## Calculated electronic permittivity, longitudinal speed of sound and effective electron mass of crystals of space group R3m that contain oxygen

The table lists the electronic permittivity, longitudinal speed of sound and effective electron mass of 10 crystals of space group R3m that contain oxygen, calculated with PBEsol in the unnamed plane-wave code.

| crystal | electronic relative permittivity | longitudinal speed of sound (km/s) | electron mass (mₑ) |
|---|---|---|---|
| MgZnO2 | 3.9 | 6.6 | 0.239 |
| RbKNb2O6 | 5.4 | 5.7 | 0.767 |
| Rb2IBrO6 | 3.3 | 3.1 | 0.610 |
| Mg3ZnSiSnO8 | 3.7 | 7.4 | 0.300 |
| ScSbO3 | 4.9 | 5.2 | 0.591 |
| K2BrClO6 | 2.7 | 3.3 | 0.984 |
| MgZn3SiSnO8 | 4.3 | 6.6 | 0.257 |
| ScAlSb2O6 | 5.1 | 5.4 | 0.497 |
| KNaNb2O6 | 5.4 | 6.3 | 0.672 |
| KClO3 | 2.5 | 3.4 | 1.194 |

There is a tendency for the longitudinal speed of sound to be lower where the effective electron mass is larger. The tendency does not hold for RbKNb2O6 and Rb2IBrO6. Although RbKNb2O6 has a larger effective electron mass, 0.767 mₑ compared with 0.610 mₑ, its longitudinal speed of sound of 5.7 km/s is higher than the 3.1 km/s of Rb2IBrO6. The comparison of KNaNb2O6 with ScSbO3 also departs from the tendency. The effective electron mass is 0.672 mₑ for KNaNb2O6 and 0.591 mₑ for ScSbO3, so it is larger for KNaNb2O6. The longitudinal speed of sound of KNaNb2O6, 6.3 km/s, is nonetheless higher than the 5.2 km/s obtained for ScSbO3. Of all crystals listed, Mg3ZnSiSnO8 has the highest longitudinal speed of sound (7.4 km/s), while Rb2IBrO6 has the lowest longitudinal speed of sound (3.1 km/s).